Each row of the table below is one of 19 tin vacancies in crystals that contain tin. The columns give the defect formation energy, outward shift of the neighbours and maximum shift of a host atom, which we calculated with MACE-MPA-0 in MACE.

| crystal | crystal structure | defect | defect formation energy (eV) | mean outward shift of neighbours (Å) | max. shift of a host atom (Å) |
|---|---|---|---|---|---|
| Si3Ge5Sn2 | I-4m2 | Sn vacancy, cell of 29 atoms | 1.267 | -0.5 | 0.54 |
| SiGe6Sn | P3m1 | Sn vacancy, cell of 31 atoms | 1.147 | -0.4 | 0.51 |
| SiGe2Sn | Pmn2_1 | Sn vacancy, cell of 31 atoms | 1.468 | -0.4 | 0.61 |
| PtSnSe4 | – | Sn vacancy, sheet, cell of 35 atoms | 2.714 | -0.2 | 0.52 |
| SnGeSiC | P3m1 | Sn vacancy (site 2 of 3), cell of 35 atoms | -0.976 | -0.2 | 2.67 |
| AlAg6Sn | Pmm2 | Sn vacancy, cell of 31 atoms | 0.867 | -0.1 | 0.10 |
| MnAuSn | half-Heusler | Sn vacancy, cell of 23 atoms | 1.746 | -0.1 | 0.07 |
| CuPd2Sn | P4/mmm | Sn vacancy, cell of 31 atoms | 1.676 | 0.0 | 0.07 |
| TiPtSn | half-Heusler | Sn vacancy, cell of 23 atoms | 3.434 | 0.0 | 0.03 |
| Zr3Sn | Pm-3n | Sn vacancy, cell of 31 atoms | 2.326 | 0.0 | 0.02 |
| Hf2SnC | P6_3/mmc | Sn vacancy, cell of 31 atoms | 2.143 | 0.0 | 0.03 |
| Li5Sn2 | R-3m | Sn vacancy, cell of 27 atoms | 1.456 | 0.0 | 0.26 |
| Sn2TeSe | R-3m | Sn vacancy, cell of 27 atoms | 0.424 | 0.1 | 0.17 |
| HfGeSn2O8 | Immm | Sn vacancy, cell of 23 atoms | 10.784 | 0.1 | 0.34 |
| TiSn3O8 | Cmmm | Sn vacancy (site 2 of 2), cell of 23 atoms | 11.053 | 0.1 | 0.19 |
| Li2SnN2 | P-3m1 | Sn vacancy, cell of 44 atoms | 3.299 | 0.2 | 0.54 |
| SnC | P6_3mc | Sn vacancy (site 2 of 2), +0.8% biaxial strain in the (0001) plane, cell of 31 atoms | 4.273 | 0.2 | 0.31 |
| Cd3Cu2Sn3O8 | C2 | Sn vacancy (site 1 of 2), cell of 31 atoms | 1.155 | 0.4 | 1.83 |
| Ge2Sn5C3 | P3m1 | Sn vacancy (site 1 of 5), cell of 29 atoms | 3.959 | 0.4 | 0.45 |

The maximum shift of a host atom was largest for the Sn vacancy in SnGeSiC at 2.67 Å and smallest for the Sn vacancy in Zr3Sn at 0.02 Å. In this set of crystals, the maximum shift of a host atom told us little about the defect formation energy. We saw no clear pattern between them. The defects we considered were neutral. Their energies referred to atoms exchanged with the pure elements.